Formation energy, band gap on the k-point mesh and maximum atomic spin moment across crystals of space group Imma

The table collects PBE+U results from VASP 6.6.1 for the formation energy, band gap on the k-point mesh and maximum atomic spin moment of 10 crystals of space group Imma. Gaps under 0.1 eV are given as zero. The mean atomic mass is fixed by the formula and needs no calculation.

```
crystal	formation energy (eV/atom)	gap on the k-point mesh (eV)	max. spin moment of an atom (μB)	mean atomic mass (u)
SrMn2TlF7	-3.13	3.7	4.7	48.6
RbNi2F5	-2.41	2.8	1.9	37.2
MgGaCoO4	-2.19	2.2	0.0	31.0
NaLiFe2F7	-2.80	1.6	4.4	25.0
NaMnFeO4	-1.83	1.0	4.3	28.3
VGaAgO4	-1.82	0.7	1.1	41.8
KMnPtF5	-2.40	0.6	4.7	48.0
RbNiPtF5	-2.17	0.5	1.8	54.3
V2Sb2O7	-1.92	0.3	2.7	41.6
Co2TcO4	-1.54	0.0	2.7	39.8
```

Crystals with a higher formation energy tend to have a smaller band gap on the k-point mesh, although the trend is not strict. Compared with KMnPtF5, NaMnFeO4 has a higher formation energy (-1.83 eV/atom against -2.40 eV/atom) but a larger band gap on the k-point mesh (1.0 eV against 0.6 eV), contrary to the trend. Although the formation energy of RbNi2F5 (-2.41 eV/atom) is close to that of KMnPtF5 (-2.40 eV/atom), the two differ clearly in band gap on the k-point mesh, with 2.8 eV and 0.6 eV. The band gap on the k-point mesh ranges from 0.0 eV for Co2TcO4 to 3.7 eV for SrMn2TlF7.